A table of minimum optical phonon frequency, linear thermal expansion coefficient at 300 K, Young's modulus and elastic constant C44 for crystals of two elements

Here we look at 18 crystals of two elements. Their minimum optical phonon frequency, linear thermal expansion coefficient at 300 K, Young's modulus and elastic constant C44, given in the table, come from calculations with PET-OMAD-S carried out in UPET 0.3.1.

\begin{tabular}{lrrrrr}
\hline
crystal & structure & min. optical phonon at Γ (cm⁻¹) & linear thermal expansion at 300 K (×10⁻⁶/K) & Young's modulus (GPa) & C44 (GPa) \\
\hline
VRh3 & Cu3Au type & 137.4 & 9 & 403 & 201 \\
TaC & WC type & 445.1 & 7 & 333 & 96 \\
TaPt & P4/mmm & 112.6 & 8 & 310 & 147 \\
VP & NiAs type & 262.8 & 8 & 295 & 229 \\
NbSi2 & P6\_422 & 149.3 & 8 & 286 & 112 \\
WMo2 & I4/mmm & 155.6 & 5 & 274 & 92 \\
CuRu & WC type & 132.2 & 9 & 196 & 73 \\
TiMo2 & I4/mmm & 213.4 & 6 & 175 & 53 \\
LaIr2 & cubic Laves & 52.4 & 9 & 150 & 67 \\
LiO & P6\_3/mmc & 132.3 & 24 & 132 & 39 \\
YZn5 & P6/mmm & 78.9 & 18 & 126 & 58 \\
NiSe2 & Pa-3 & 96.0 & 15 & 123 & 43 \\
HfAu2 & I4/mmm & 104.0 & 11 & 101 & 62 \\
CaGe2 & R-3m & 145.4 & 13 & 93 & 41 \\
SrAl2 & cubic Laves & 127.2 & 20 & 86 & 35 \\
Al3Ag & I4/mmm & 110.8 & 26 & 71 & 22 \\
CuSe2 & Pa-3 & 70.9 & 12 & 63 & 29 \\
Ga2Se3 & R-3c & 43.7 & 14 & 45 & 8 \\
\hline
\end{tabular}

As a rule, though not without exceptions, a higher minimum optical phonon frequency goes together with a higher Young's modulus in this table. SrAl2 and LaIr2 go against this tendency. SrAl2 has the higher minimum optical phonon frequency (127.2 cm⁻¹ against 52.4 cm⁻¹), yet its Young's modulus is lower: 86 GPa against 150 GPa.